Table of band gaps for crystals that contain oxygen

For 12 crystals that contain oxygen, the band gaps were computed with SCAN using VASP, and the results are collected in the following table. Prior to these calculations, the structures had been relaxed using r2SCAN. No calculation is involved in the mean atomic mass, which is determined by the formula. Some of these crystals exist only on paper, and calculations of this kind do not indicate whether the others can be made.

\begin{tabular}{lrrr}
\hline
crystal & structure & mean atomic mass (u) & band gap (eV) \\
\hline
SrAl2PbO6 & P4/mmm & 44 & 0.00 \\
MgBi2O6 & P-42\_1m & 60 & 0.00 \\
Zr3O & P6\_322 & 72 & 0.00 \\
W2MoO9 & P4/mmm & 51 & 0.18 \\
Li3Fe3PdO8 & R-3m & 28 & 0.67 \\
TiO2 & rutile & 27 & 2.17 \\
ZrTiO4 & Pmmm & 34 & 2.28 \\
SnSiO4 & P-42\_1m & 35 & 2.77 \\
Ba2Zr4SnPbO12 & Amm2 & 58 & 3.27 \\
Mg2ZnO3 & P-3m1 & 27 & 3.82 \\
Zr2HfO6 & I4/mmm & 51 & 3.92 \\
BaSrZrSnO6 & F-43m & 53 & 4.95 \\
\hline
\end{tabular}

Averaged over the 3 crystals that contain tin, the band gap is 3.66 eV. For the remaining crystals the mean is 1.45 eV. No tendency linking the mean atomic mass to the band gap could be identified from these data.